We calculated the band gaps of 10 crystals of space group P-43m with PBE, using PySCF, and the results are collected in the table. The crystal structures were relaxed beforehand with PBEsol. The mean atomic mass in the table is taken from the formula rather than from the calculations.

```
crystal  band gap (eV)  mean atomic mass (u)
Hg4SeS3          0.000                   122
Al3BAs4          0.579                    49
Si4Ge3C          0.000                    43
AlB3P4           0.973                    23
B4AsN3           0.609                    20
B4As3N           0.199                    35
B4SbP3           0.964                    32
B4Sb3P           0.844                    55
Al3BP4           1.052                    27
ScB3N4           2.908                    17
```

There is an inverse tendency here: a higher mean atomic mass usually comes with a smaller band gap. The tendency does not always hold. For B4Sb3P the mean atomic mass is 55 u, for B4As3N it is 35 u. The band gap of B4Sb3P is 0.844 eV, which is larger than the 0.199 eV of B4As3N. We see the same kind of departure with B4SbP3 and B4AsN3. Here the mean atomic mass is higher for B4SbP3 (32 u) than for B4AsN3 (20 u), and still the band gap of B4SbP3 is larger, at 0.964 eV as opposed to 0.609 eV for B4AsN3.